**Effective electron mass, band gap and effective hole mass for crystals that contain aluminium, as calculated**

The table below lists the effective electron mass, band gap and effective hole mass of 7 crystals that contain aluminium, all calculated with LAK in VASP.

```
crystal     structure  electron mass (mₑ)  band gap (eV)  hole mass (mₑ)
GaAlP2          P-4m2                0.56            2.3           0.322
AlBSbP           P3m1                0.28            1.2           0.267
Al2In3P5        I-4m2                0.22            2.1           0.314
AlGa2InSb4       Pmm2                0.02            0.3           0.061
LuYAl2O6       P4/mmm                0.48            3.6           0.771
AlIn2N3          P3m1                0.14            0.9           0.430
Al3InSbAs3       Ima2                0.12            1.2           0.248
```

Of all the crystals in the table, LuYAl2O6 has the largest band gap, 3.6 eV, and AlGa2InSb4 the smallest, 0.3 eV. As a rule of thumb, a larger effective electron mass goes with a larger band gap in this table, with some exceptions.

GaAlP2 and LuYAl2O6 go against this. Although GaAlP2 has the larger effective electron mass of the two (0.56 mₑ and 0.48 mₑ), its band gap of 2.3 eV is smaller than the 3.6 eV of LuYAl2O6. The mean band gap is 0.9 eV for the 3 crystals that contain antimony and 2.2 eV for all the others.